# Computed density of states near the Fermi level and work function for a set of films with (100) faces

For 9 films with (100) faces, the density of states near the Fermi level and work function listed here were obtained from calculations with PBEsol, carried out in VASP. Before these calculations, the structures were relaxed with a different method, PBE.

```
crystal	crystal structure	film	DOS within 0.2 eV of the Fermi level (states/eV per atom)	work function (eV)
CaN2(100)	I4/mmm	9.0 Å	0.582	2.613
Sr2Pb3(100)	P4/mbm	16.9 Å	0.589	3.133
Li2Mg(100)	Cmcm	12.2 Å	0.624	3.433
AuRhPb4(100)	I422	10.7 Å	0.582	3.850
PdPtSi2(100)	Pmn2_1	7.1 Å	0.380	4.803
CoAuSi2(100)	Pmn2_1	3.5 Å	0.418	4.844
WSi2(100)	I4/mmm	6.5 Å	0.723	4.995
IrSi(100)	Pnma	5.6 Å	0.843	5.243
MgCu2SnSe4(100)	C2/m	6.3 Å	0.456	5.527
```

Within this set of crystals, the work function shows no evident dependence on the density of states near the Fermi level. At the upper end of the range in density of states near the Fermi level stands IrSi(100), with 0.843 states/eV per atom. At the lower end stands PdPtSi2(100), with 0.380 states/eV per atom.